The density, mean nearest-neighbour distance and maximum atomic spin moment given below for 8 crystals of two elements come from calculations with r2SCAN in the unnamed plane-wave code.

```
crystal             density (g/cm³)  mean nearest-neighbour distance (Å)  max. spin moment of an atom (μB)
VO2 (fluorite)                 5.27                                2.040                             0.987
CoAu (P4/mmm)                 14.54                                2.741                             2.109
Ti3Ag5 (Amm2)                  8.27                                2.837                             1.247
TiGa2 (P6/mmm)                 6.67                                2.622                             0.495
GdCu5 (P6/mmm)                 8.95                                2.553                             7.096
CrPd4 (I4/m)                  10.69                                2.741                             3.494
TiCu3 (Cu3Au type)             7.56                                2.645                             0.967
LiNi8 (I4/mmm)                 8.33                                2.435                             0.742
```

The density tends to follow the maximum atomic spin moment, being higher for most crystals whose maximum atomic spin moment is larger. A counterexample is VO2, whose maximum atomic spin moment (0.987 μB) is larger than that of LiNi8 (0.742 μB) but whose density (5.27 g/cm³) is lower than the value for LiNi8 (8.33 g/cm³). The comparison of GdCu5 and CoAu does not fit the tendency either, since GdCu5 has the larger maximum atomic spin moment, 7.096 μB against 2.109 μB, while its density is lower, 8.95 g/cm³ against 14.54 g/cm³ for CoAu. Of all the crystals listed, CoAu has the highest density (14.54 g/cm³) and VO2 the lowest (5.27 g/cm³).